Values of mean nearest-neighbour distance, Fermi velocity and density of states near the Fermi level in crystals that contain nitrogen

Below are 10 crystals that contain nitrogen with their mean nearest-neighbour distance, Fermi velocity and density of states near the Fermi level, each calculated with PBEsol using ABINIT.

| crystal | mean nearest-neighbour distance (Å) | mean Fermi velocity (×10⁵ m/s) | DOS within 0.2 eV of the Fermi level (states/eV per atom) |
|---|---|---|---|
| ZrVCN (R3m) | 2.14 | 4.1 | 0.4 |
| WMoN2 (P-6m2) | 2.16 | 6.4 | 0.5 |
| Hf2N (CdI2 type) | 2.24 | 3.0 | 0.8 |
| TiCrN2 (P4/mmm) | 2.07 | 5.3 | 0.4 |
| Ti2N (CdI2 type) | 2.07 | 2.1 | 1.1 |
| TiWN2 (P-6m2) | 2.14 | 2.4 | 0.2 |
| TiN (P6_3/mmc) | 2.01 | 4.9 | 0.5 |
| HfWN2 (P-6m2) | 2.19 | 2.8 | 0.2 |
| ZrCrN2 (P4/mmm) | 2.18 | 5.8 | 0.4 |
| MnN (rock salt) | 2.03 | 5.2 | 0.6 |

At 2.24 Å, the mean nearest-neighbour distance of Hf2N is the largest in the table. The smallest mean nearest-neighbour distance belongs to TiN, with 2.01 Å. Knowing the density of states near the Fermi level of a crystal here says little about its mean nearest-neighbour distance.